This table covers 7 aluminium vacancies in crystals that contain arsenic. For each, the defect formation energy, maximum gap near the Fermi level, outward shift of the neighbours and maximum shift of a host atom were computed with PBE. The unnamed code was used.

```
crystal     crystal structure                                                     defect  defect formation energy (eV)  max. gap near the Fermi level (eV)  mean outward shift of neighbours (Å)  max. shift of a host atom (Å)
Al5Sb2As2P                 Cm  Al vacancy (next to 1 As, 1 P and 2 Sb), cell of 29 atoms                         2.879                                0.55                                -0.251                            0.4
AlGa5As6                   R3                               Al vacancy, cell of 47 atoms                         3.447                                0.28                                -0.242                            0.3
Al2Ga3As5                 R3m                 Al vacancy (site 2 of 2), cell of 39 atoms                         3.555                                0.33                                -0.160                            0.3
Al2In2AsP3               Amm2        Al vacancy (next to 2 As and 2 P), cell of 31 atoms                         4.181                                0.97                                -0.173                            0.2
Al5GaAs6                 Pmm2                 Al vacancy (site 2 of 3), cell of 23 atoms                         3.746                                0.88                                -0.121                            0.2
Al3As2P                  Imm2        Al vacancy (next to 2 As and 2 P), cell of 29 atoms                         4.568                                1.37                                -0.063                            0.1
Al5AsP4                   R3m                 Al vacancy (site 3 of 5), cell of 69 atoms                         5.048                                1.10                                 0.015                            0.0
```

The maximum shift of a host atom ranges from 0.0 Å for the Al vacancy in Al5AsP4 to 0.4 Å for the Al vacancy in Al5Sb2As2P. The maximum shift of a host atom and the defect formation energy tend to move in opposite directions. A larger maximum shift of a host atom is mostly found with a lower defect formation energy.

The defects carry no charge. Energies are stated for exchange of atoms with the pure elements.